Listed below are the elastic constant C44, Fermi velocity, Debye temperature and elastic constant C13 of 8 crystals of space group R-3m, as calculated using PBE and the unnamed code.

```
crystal  C44 (GPa)  mean Fermi velocity (×10⁵ m/s)  elastic Debye temperature (K)  C13 (GPa)
MgPb         14.24                            12.0                            155       28.0
In2SbP       29.44                             7.7                            206       40.6
Y2CN         85.88                             3.7                            487       85.1
Ni3Ru        94.20                             2.4                            478      122.4
RuMoN2      102.03                             4.5                            446      241.0
Sc2CN       114.79                             4.1                            698      102.3
TaW3        130.91                             7.5                            338      201.2
ZrMoN2      191.65                             4.8                            570      222.7
```

The elastic constant C44 is highest for ZrMoN2 (191.65 GPa) and lowest for MgPb (14.24 GPa). The elastic constant C44 tends to be higher where the elastic constant C13 is higher, although the trend is not strict. One departure from the trend involves RuMoN2 and TaW3: RuMoN2 has the higher elastic constant C13 of the two (241.0 GPa versus 201.2 GPa) but the lower elastic constant C44 (102.03 GPa versus 130.91 GPa).